Computed values of distance to the site's neighbours and substitution energy for point defects in crystals that contain silicon

The table below contains 10 point defects in crystals that contain silicon, together with their distance to the site's neighbours and substitution energy as calculated in MACE with MACE-MPA-0.

| crystal | crystal structure | defect | mean distance to neighbours (Å) | substitution energy (eV) |
|---|---|---|---|---|
| Si3GeO8 | P-4 | B-doped, cell of 24 atoms | 1.483 | 3.789 |
| SiC | R3m | P-doped, cell of 40 atoms | 1.840 | 1.280 |
| Si2GeN4 | Pm | Al-doped, cell of 28 atoms | 1.853 | -1.728 |
| WSiC2 | R3m | Al-doped, cell of 28 atoms | 2.002 | 0.368 |
| SiGeO4 | P2_12_12 | Bi-doped, cell of 24 atoms | 2.134 | 4.217 |
| HfSiO4 | I4_1/amd | Ta-doped, cell of 36 atoms | 2.147 | 2.620 |
| BaPtSi | P2_13 | Fe-doped, cell of 24 atoms | 2.340 | 2.483 |
| SiGe | zinc blende | Re-doped, cell of 54 atoms | 2.422 | 3.387 |
| Si7Ge | P-43m | Al-doped, cell of 32 atoms | 2.459 | 0.386 |
| W4Si7Ge | Amm2 | Ni-doped, cell of 36 atoms | 2.608 | 0.774 |

The substitution energy and the distance to the site's neighbours show no clear relation in this table. Among these crystals, the distance to the site's neighbours of Ni-doped W4Si7Ge is the largest, at 2.608 Å. That of B-doped Si3GeO8 is the smallest, at 1.483 Å.

The energies listed are those of neutral defects, with the pure elements as the reservoir for exchanged atoms.